For 9 crystals that contain barium, the Young's modulus and Debye temperature were calculated with SevenNet-l3i5. The calculations were done in SevenNet. The table shows the results.

```
crystal,Young's modulus (GPa),elastic Debye temperature (K)
Ba2AsPBr2 (P1),28.2,159.44
Ba2SO5 (C2/m),30.0,202.51
Ba2CoNiTe4 (P4mm),34.2,153.39
Ba2Sb2O5 (P2_1/c),53.0,238.54
Ba3Mg2ZnB3O9F3 (R3),80.5,368.17
Ba2Ti4SnPbO12 (Amm2),92.1,346.83
BaPbO3 (cubic perovskite),151.2,358.84
Ba2ZrPbO6 (Fm-3m),177.9,415.89
BaSrZrTiO6 (F-43m),205.0,525.69
```

Most crystals with a higher Debye temperature also show a higher Young's modulus. This does not have to hold for every pair. Comparing Ba2AsPBr2 and Ba2CoNiTe4 shows an exception. The Debye temperature is higher for Ba2AsPBr2 (159.44 K) than for Ba2CoNiTe4 (153.39 K). The Young's modulus, however, is lower for Ba2AsPBr2 (28.2 GPa) than for Ba2CoNiTe4 (34.2 GPa). Of all crystals in the table, BaSrZrTiO6 has the highest Debye temperature, at 525.69 K. Ba2CoNiTe4 has the lowest Debye temperature, at 153.39 K.